Table of calculated outward shift of the neighbours and maximum shift of a host atom: point defects in crystals that contain sulfur

Using tblite 0.8.0 with GFN1-xTB, we calculated the outward shift of the neighbours and maximum shift of a host atom of 10 point defects in crystals that contain sulfur. The table summarizes the values.

```
crystal     crystal structure                                                     defect  mean outward shift of neighbours (Å)  max. shift of a host atom (Å)
W2SeS3                   P3m1                  S vacancy (site 1 of 3), cell of 23 atoms                                  −0.1                          0.073
W2Mo2Se5S3               P3m1  Se-on-W antisite (next to 3 S and 3 Se), cell of 36 atoms                                   0.1                          0.174
WS3                      Imma                  S vacancy (3-fold site), cell of 31 atoms                                   0.1                          0.281
W2Mo2SeS7                  Cm                  S vacancy (site 1 of 7), cell of 23 atoms                                  −0.1                          0.102
NbS2                        –                  S-on-Nb antisite, sheet, cell of 36 atoms                                   0.0                          0.166
W3MoSe4S4                P3m1           S-on-Se antisite (site 3 of 4), cell of 36 atoms                                   0.0                          0.032
NbW2MoS8                 P3m1                  S vacancy (site 7 of 8), cell of 35 atoms                                  −0.1                          0.120
NbWMo2S8                   Cm                  S vacancy (site 6 of 8), cell of 23 atoms                                  −0.2                          0.287
WSeS                    P-6m2                  S vacancy (site 2 of 2), cell of 35 atoms                                  −0.1                          0.127
WS2                         –                   S-on-W antisite, sheet, cell of 36 atoms                                   0.0                          0.095
```

The outward shift of the neighbours does not follow the maximum shift of a host atom in any clear way across this set. The maximum shift of a host atom ranges from 0.032 Å for the S-on-Se antisite in W3MoSe4S4 to 0.287 Å for the S vacancy in NbWMo2S8. The 5 crystals that contain selenium have a mean maximum shift of a host atom of 0.102 Å. For the others, the mean is 0.190 Å.